MACE calculations with MACE-MPA-0 gave the volume per atom and density of the 7 crystals that contain hafnium tabulated below. Unlike the other columns, the mean atomic mass comes from the formula alone.

| crystal | structure | mean atomic mass (u) | volume per atom (Å³) | density (g/cm³) |
|---|---|---|---|---|
| HfWMoC2 | R3m | 96 | 12.537 | 12.776 |
| Hf2V2N3 | R3m | 72 | 11.314 | 10.502 |
| HfV3N4 | I4/mmm | 48 | 9.546 | 8.422 |
| Ba2HfO4 | I4/mmm | 74 | 17.161 | 7.149 |
| Sr2ZrHfS2O4 | I4/m | 57 | 17.080 | 5.571 |
| NaHfCu3Se4 | P-43m | 79 | 24.227 | 5.392 |
| HfSi2O6 | C222 | 37 | 17.091 | 3.570 |

Of these crystals, HfWMoC2 has the highest density, at 12.776 g/cm³, and HfSi2O6 the lowest density, at 3.570 g/cm³. A larger volume per atom tends to go with a lower density.

Against this, HfWMoC2 has a larger volume per atom than HfV3N4 (12.537 Å³ against 9.546 Å³) but a higher density (12.776 g/cm³ against 8.422 g/cm³). Although HfWMoC2 has the larger volume per atom, it is the denser of the two because its atoms are heavier on average: 96 u against 48 u for HfV3N4. The density averages 5.430 g/cm³ among the 3 crystals that contain oxygen and 9.273 g/cm³ among the others. Whether each of these crystals can be made is not settled by such calculations, and some are known only on paper.